This table covers 14 crystals of two elements. Listed are Fermi velocity and density of states near the Fermi level, calculated at the rSCAN level with Quantum ESPRESSO. A note on structures. These were relaxed with r2SCAN before the calculations here. The mean atomic mass is not a calculated result. It follows directly from the formula.

| crystal | mean Fermi velocity (×10⁵ m/s) | mean atomic mass (u) | DOS within 0.2 eV of the Fermi level (states/eV per atom) |
|---|---|---|---|
| PtS (rock salt) | 11.1 | 113.6 | 0.5 |
| Al2Pt (I4/mmm) | 10.0 | 83.0 | 0.2 |
| Au3Pt (P-6m2) | 9.5 | 196.5 | 0.4 |
| NiSi2 (fluorite) | 7.2 | 38.3 | 0.3 |
| AlMo (Cmmm) | 6.5 | 61.5 | 0.5 |
| PtS (zinc blende) | 6.2 | 113.6 | 0.9 |
| AgMo (Cmmm) | 6.0 | 101.9 | 0.7 |
| YS (zinc blende) | 5.8 | 60.5 | 0.5 |
| BaSi2 (CdI2 type) | 5.7 | 64.5 | 0.3 |
| TiMo (R-3m) | 4.2 | 71.9 | 1.1 |
| NiMo (P4/mmm) | 4.1 | 77.3 | 1.0 |
| NbS (zinc blende) | 4.0 | 62.5 | 1.2 |
| RuSi (NiAs type) | 2.4 | 64.6 | 0.5 |
| KS (P6_3/mmc) | 0.7 | 35.6 | 3.3 |

A rough rule holds in this set. A higher Fermi velocity tends to come with a lower density of states near the Fermi level. Treat it as a tendency only. The trend does not hold for every pair. Compare PtS (rock salt) with BaSi2. The Fermi velocity of PtS (rock salt) is 11.1 ×10⁵ m/s, that of BaSi2 is 5.7 ×10⁵ m/s. But the density of states near the Fermi level of PtS (rock salt) is higher, at 0.5 states/eV per atom against 0.3 states/eV per atom.

In this set, PtS (rock salt) has the highest Fermi velocity: 11.1 ×10⁵ m/s. KS lies at the other end, with 0.7 ×10⁵ m/s. Now group the crystals. Take the 4 that contain platinum. Their Fermi velocity averages 9.2 ×10⁵ m/s. For the rest, the average is 4.7 ×10⁵ m/s.